Calculated entropy at 298 K, birefringence and formation energy for crystals of space group R-3c that contain oxygen

This table reports the entropy at 298 K, birefringence and formation energy of 9 crystals of space group R-3c that contain oxygen, calculated with PBEsol using VASP.

| crystal | entropy at 298 K (J/(K·mol of atoms)) | birefringence, extraordinary less ordinary index | formation energy (eV/atom) |
|---|---|---|---|
| AlBO3 | 9.4 | -0.08 | -2.8255 |
| Al2O3 | 10.3 | -0.01 | -3.1493 |
| GaBO3 | 12.8 | -0.11 | -2.2287 |
| MgCO3 | 13.1 | -0.19 | -2.1442 |
| Ga2O3 | 16.8 | -0.03 | -1.9579 |
| LuBO3 | 18.0 | -0.09 | -3.1409 |
| CdCO3 | 19.6 | -0.26 | -1.4196 |
| NaNO3 | 22.5 | -0.23 | -1.0624 |
| TaAgO3 | 27.4 | 0.01 | -2.0491 |

There is a general tendency for the entropy at 298 K to be higher where the formation energy is higher. This does not hold for GaBO3 compared with LuBO3. With a higher formation energy, -2.2287 eV/atom versus -3.1409 eV/atom, GaBO3 nonetheless has a lower entropy at 298 K, 12.8 J/(K·mol of atoms) versus 18.0 J/(K·mol of atoms). A further counterexample is given by CdCO3 relative to TaAgO3. Here the higher formation energy belongs to CdCO3 (-1.4196 eV/atom vs. -2.0491 eV/atom), and yet CdCO3 has a lower entropy at 298 K, 19.6 J/(K·mol of atoms) as opposed to 27.4 J/(K·mol of atoms). Averaged over the 3 entries that contain boron, the formation energy is -2.7317 eV/atom, whereas the remaining crystals average -1.9638 eV/atom.